Here we compare 10 point defects in crystals that contain tantalum. For each one the table gives the maximum atomic spin moment and gap between filled and empty levels. The values come from PBE calculations in SIESTA 5.4.2. All structures are first relaxed with PBEsol. Only then do we compute the values.

\begin{tabular}{lrrrr}
\hline
crystal & crystal structure & defect & max. spin moment of an atom (μB) & gap between filled and empty levels (eV) \\
\hline
Ta2O5 & Cmmm & 5\% N, +0.8\% biaxial strain in the (001) plane & 0.61 & 1.1 \\
Ta3VO10 & Amm2 & 5\% N & 0.67 & 0.8 \\
LiTaO3 & R3c & 4.17\% N & 0.75 & 0.5 \\
Ba2LaTaO6 & C2/m & Ag-doped, cell of 40 atoms & 0.32 & 0.3 \\
YScTa2O8 & P2 & Y interstitial, cell of 25 atoms & 0.35 & 0.3 \\
YTaSi2O8 & I-4m2 & Ta-on-Si antisite (site 2 of 2), cell of 36 atoms & 0.23 & 0.1 \\
MgTa2O6 & Pmn2\_1 & Mg vacancy, cell of 35 atoms & 0.25 & 0.0 \\
Li4TaAlO6 & Amm2 & Li vacancy (5-fold site), cell of 35 atoms & 0.23 & 0.0 \\
Lu2TaNbO8 & P2 & Lu vacancy (site 2 of 2), cell of 23 atoms & 0.56 & 0.0 \\
NaLiTa2O6 & R3 & Ti-doped, cell of 40 atoms & 0.13 & 0.0 \\
\hline
\end{tabular}

The table shows a trend. The maximum atomic spin moment is usually larger in crystals whose gap between filled and empty levels is larger. An exception is the Ta-on-Si antisite in YTaSi2O8 against the Lu vacancy in Lu2TaNbO8. Its gap between filled and empty levels is larger (0.1 eV against 0.0 eV), yet its maximum atomic spin moment is smaller (0.23 μB against 0.56 μB).